Results for crystals that contain magnesium: net spin moment per atom and mean nearest-neighbour distance

This table gives calculated values of the net spin moment per atom and mean nearest-neighbour distance for 9 crystals that contain magnesium. The calculations used PBEsol and were carried out in the unnamed code. The column for mean atomic mass is derived from the composition of each crystal rather than from the calculations.

```
crystal,structure,net moment per atom (μB),mean nearest-neighbour distance (Å),mean atomic mass (u)
Mg14VGa,Amm2,0.20,3.035,28.81
MgMnMo2N4,P-3m1,0.24,2.093,40.90
CeMgPd,P-62m,0.25,2.855,90.28
MgHfFe2Re2,Pm,0.29,2.597,114.48
Mg2Co,P6_222,0.33,2.613,35.85
Mg3MnZn2O6,P3m1,0.41,1.982,29.55
MgMnW2O8,P2,0.42,1.883,47.91
MgFeO2,P4/mmm,0.66,1.973,28.04
MgFeF4,Cmmm,0.67,1.996,26.02
```

Among the crystals in the table, MgFeF4 has the largest net spin moment per atom, at 0.67 μB, and Mg14VGa has the smallest net spin moment per atom, at 0.20 μB. Crystals with a larger mean nearest-neighbour distance generally have a smaller net spin moment per atom, although the relation is not strict.

A counterexample is provided by Mg2Co and MgMnMo2N4. With a mean nearest-neighbour distance of 2.613 Å, Mg2Co exceeds the 2.093 Å of MgMnMo2N4 in this respect, yet its net spin moment per atom is larger: 0.33 μB, as opposed to 0.24 μB for MgMnMo2N4. In the comparison of MgFeF4 with MgMnW2O8, the expected relation is again not observed: MgFeF4 shows the larger mean nearest-neighbour distance (1.996 Å versus 1.883 Å), and yet its net spin moment per atom of 0.67 μB is larger than the value of 0.42 μB for MgMnW2O8. For Mg3MnZn2O6 the mean nearest-neighbour distance is 1.982 Å and for MgFeO2 it is 1.973 Å, almost the same value, while the net spin moment per atom amounts to 0.41 μB for the former and 0.66 μB for the latter. These calculations make no statement about whether the crystals can all be obtained, and certain of them are known only as computed structures.